# Elastic constant C12, mean nearest-neighbour distance and transverse speed of sound for a set of crystals of space group I-42d

This table holds the elastic constant C12, mean nearest-neighbour distance and transverse speed of sound of 8 crystals of space group I-42d. All values were computed in VASP at the PBEsol level.

| crystal | C12 (GPa) | mean nearest-neighbour distance (Å) | transverse speed of sound (km/s) |
|---|---|---|---|
| TlAgS2 | 53 | 2.5120 | 1.518 |
| AlAgO2 | 128 | 1.9155 | 1.682 |
| TiS2 | 2 | 2.2598 | 1.905 |
| GaCuTe2 | 45 | 2.5678 | 2.102 |
| MgGeAs2 | 44 | 2.4824 | 2.446 |
| BeSnAs2 | 49 | 2.3493 | 2.849 |
| SiO2 | -42 | 1.6206 | 3.572 |
| CO2 | -21 | 1.3956 | 6.265 |

On the whole, the transverse speed of sound falls as the elastic constant C12 rises: where the elastic constant C12 is higher, the transverse speed of sound tends to be lower. BeSnAs2 and TiS2 go the other way. Although the elastic constant C12 of BeSnAs2 is higher (49 GPa versus 2 GPa), its transverse speed of sound of 2.849 km/s is higher than the 1.905 km/s found for TiS2. Taking only the 3 crystals that contain oxygen, the mean transverse speed of sound comes to 3.840 km/s, against 2.164 km/s for the remaining ones.